The table lists gap between filled and empty levels and defect formation energy for 13 point defects in crystals that contain arsenic, calculated with PBEsol in VASP.

```
crystal      crystal structure                                                     defect  gap between filled and empty levels (eV)  defect formation energy (eV)
Al2GaIn2As5                R3m          Ga-on-In antisite (site 2 of 2), cell of 30 atoms                                      0.19                        -0.341
Al5As4P                    R3m           P-on-As antisite (site 3 of 4), cell of 40 atoms                                      1.27                        -0.249
GaIn3As2P2                Amm2          Ga-on-In antisite (site 2 of 2), cell of 32 atoms                                      0.07                        -0.238
Ga3AlAs4                  Pmm2          Al-on-Ga antisite (site 2 of 2), cell of 32 atoms                                      0.76                        -0.224
Ga2In2AsP3                 R3m                         P-on-As antisite, cell of 32 atoms                                      0.29                        -0.210
Si3As4                   P-43m                               Si vacancy, cell of 27 atoms                                      0.36                         0.989
ZnCdAsCl                   R3m                               Zn vacancy, cell of 27 atoms                                      0.00                         1.761
Na3As                 P6_3/mmc                        Na-on-As antisite, cell of 24 atoms                                      0.00                         1.792
In3AsP2                   Imm2  P-on-In antisite (next to 1 As and 3 P), cell of 30 atoms                                      0.27                         2.207
GaAlAs2                   P2/m                               Ga vacancy, cell of 31 atoms                                      0.00                         2.334
InAs                  wurtzite                               In vacancy, cell of 35 atoms                                      0.00                         2.850
AlGa2AsP2                   Cm                          Al interstitial, cell of 37 atoms                                      0.00                         3.435
Be2SiGeAs4                 I-4                               Si vacancy, cell of 39 atoms                                      0.00                         3.528
```

The table shows a tendency for the gap between filled and empty levels to be smaller in crystals whose defect formation energy is higher. The tendency does not hold in every case. Compare the Al-on-Ga antisite in Ga3AlAs4 and the Ga-on-In antisite in Al2GaIn2As5: the former has the higher defect formation energy (-0.224 eV against -0.341 eV), but its gap between filled and empty levels is larger (0.76 eV against 0.19 eV). The energies listed are for neutral defects, with the pure elements as the reservoir for exchanged atoms.